## The density of states near the Fermi level, formation energy and volume per atom of crystals that contain molybdenum, as calculated

For 13 crystals that contain molybdenum, I calculated the density of states near the Fermi level, formation energy and volume per atom with RPBE in VASP, and the results are in the table below. As for the mean atomic mass, that is taken from the formula rather than calculated.

```
crystal,DOS within 0.2 eV of the Fermi level (states/eV per atom),mean atomic mass (u),formation energy (eV/atom),volume per atom (Å³)
MoSiC2 (R3m),0.405,37.01,0.237,11.889
VMoN2 (P-6m2),0.435,43.73,-0.474,9.534
TiMoC (R3m),0.743,51.94,-0.439,13.011
TiMoN (R3m),0.574,52.61,-0.650,12.501
TiMoN (P3m1),0.434,52.61,-0.728,12.511
Nb3Mo2CN4 (Amm2),0.218,53.87,-0.673,10.817
AlFeMo (I4mm),0.762,59.59,-0.181,13.456
AlCu2Mo (F-43m),0.752,62.51,0.169,14.213
TiMoGe (R3m),0.919,72.15,0.074,17.071
TaMoN2 (Pmm2),0.408,76.23,-0.571,10.715
Ni2Pt2MoSi4 (P3m1),0.662,79.54,-0.143,15.536
W3MoC4 (Amm2),0.171,86.94,-0.195,10.583
W7Mo (C2/m),0.476,172.85,-0.001,16.109
```

Broadly speaking, a crystal with a higher density of states near the Fermi level also has a larger volume per atom, but the pattern is not strict. Compare VMoN2 with MoSiC2. The density of states near the Fermi level of VMoN2 is higher (0.435 states/eV per atom against 0.405 states/eV per atom), and still its volume per atom of 9.534 Å³ is smaller than that of MoSiC2, which is 11.889 Å³.

Densities from RPBE tend to be slightly too low, because the volumes it gives are usually slightly larger than measured.